**Band gap and effective electron mass, calculated for crystals that contain sodium**

Listed below are band gap and effective electron mass of 13 crystals that contain sodium. All values were calculated with WC using GPAW. Before these calculations, all structures had been relaxed with PBEsol.

```
crystal     structure  band gap (eV)  electron mass (mₑ)
NaYSO            Pmm2          1.935                0.50
Na2SiO3        Cmc2_1          3.982                0.47
NaPTeSe           R3m          0.659                0.13
NaNbO3         P4/mbm          1.659                0.40
K2NaGaAs2        Ibam          0.924                0.12
NaLiMn2Cl6         R3          2.113                2.83
NaCdHBr2         Pmmm          1.446                0.37
NaZnHBr2         Pmmm          1.511                0.69
Na2O            Pn-3m          0.693                0.24
NaAsTeSe          R3m          0.846                0.12
NaBiTeSe          R3m          1.145                0.15
NaN3             R-3m          4.020                1.49
Na2Zn2SeC        P4mm          0.528                0.12
```

Crystals with a larger effective electron mass mostly have a larger band gap as well. NaPTeSe and K2NaGaAs2 go against this tendency. The effective electron mass of NaPTeSe is 0.13 mₑ and that of K2NaGaAs2 is 0.12 mₑ, but the band gap of NaPTeSe, 0.659 eV, is smaller than that of K2NaGaAs2, 0.924 eV.

NaN3 has the largest band gap in the table, 4.020 eV. The smallest belongs to Na2Zn2SeC, with 0.528 eV. The band gap averages 0.794 eV among the 4 crystals that contain selenium and 2.031 eV among the rest.